## Point defects in crystals that contain sulfur: maximum shift of a host atom and gap between filled and empty levels

The table below lists the maximum shift of a host atom and gap between filled and empty levels of 14 point defects in crystals that contain sulfur, all calculated with PBE in GPAW.

```
crystal,crystal structure,defect,max. shift of a host atom (Å),gap between filled and empty levels (eV)
MgCd3S4,Amm2,"Mg interstitial, cell of 33 atoms",1.38,0.3
Zn2TeS,P-4m2,"Te vacancy, cell of 31 atoms",0.80,1.3
Al4SiGeS10,Pmn2_1,"S interstitial, cell of 33 atoms",0.79,1.2
Ba4In2Te2S5,P4/mbm,"In vacancy, cell of 25 atoms",0.30,0.0
HfSeS,–,"Hf vacancy, sheet, cell of 35 atoms",0.28,0.1
Ge2TeS,Cm,"Te-on-S antisite, cell of 36 atoms",0.22,0.5
As4Se3S3,–,"As-on-S antisite (site 2 of 3), sheet, cell of 30 atoms",0.13,0.0
Rb2S,antifluorite,"S vacancy, cell of 23 atoms",0.12,0.6
MoS2,–,"Mo-on-S antisite, sheet, cell of 36 atoms",0.12,0.3
ZnAl2S4,spinel,"F interstitial, cell of 29 atoms",0.12,0.0
Ge2SeS,–,"S-on-Se antisite, sheet, cell of 32 atoms",0.10,1.4
PtSiS,P2_13,"Pt vacancy, cell of 23 atoms",0.08,0.4
HfTeS,–,"S-on-Te antisite, sheet, cell of 36 atoms",0.07,0.3
PbSnS2,R-3m,"Sn-on-Pb antisite, cell of 28 atoms",0.05,0.1
```

Looking at maximum shift of a host atom alone, the Mg interstitial in MgCd3S4 leads with 1.38 Å, and the Sn-on-Pb antisite in PbSnS2 trails with 0.05 Å. Whatever connection there may be between maximum shift of a host atom and gap between filled and empty levels, it does not show up in these numbers.